### Calculated formation energy and density of states near the Fermi level of crystals of space group Immm that contain carbon

The table below gathers 9 crystals of space group Immm that contain carbon and gives their formation energy and density of states near the Fermi level, all calculated with PBEsol in GPAW.

```
crystal   formation energy (eV/atom)  DOS within 0.2 eV of the Fermi level (states/eV per atom)
Li3NiC4                        0.211                                                        0.1
Ta3NiC4                       -0.191                                                        0.4
Sc3NiC4                       -0.529                                                        0.3
Ta2VC3                        -0.578                                                        0.4
Ta4VC5                        -0.612                                                        0.4
Ta3Nb2C5                      -0.665                                                        0.3
Hf2TaC3                       -0.923                                                        0.2
ZrHf2C3                       -0.980                                                        0.1
Ti3CN2                        -1.605                                                        0.4
```

Comparing the density of states near the Fermi level with the formation energy reveals no obvious pattern among these crystals. Ti3CN2 has the lowest formation energy in the table (-1.605 eV/atom), and Li3NiC4 the highest (0.211 eV/atom). A mean formation energy of -0.170 eV/atom for the 3 crystals that contain nickel stands against -0.894 eV/atom for all the others.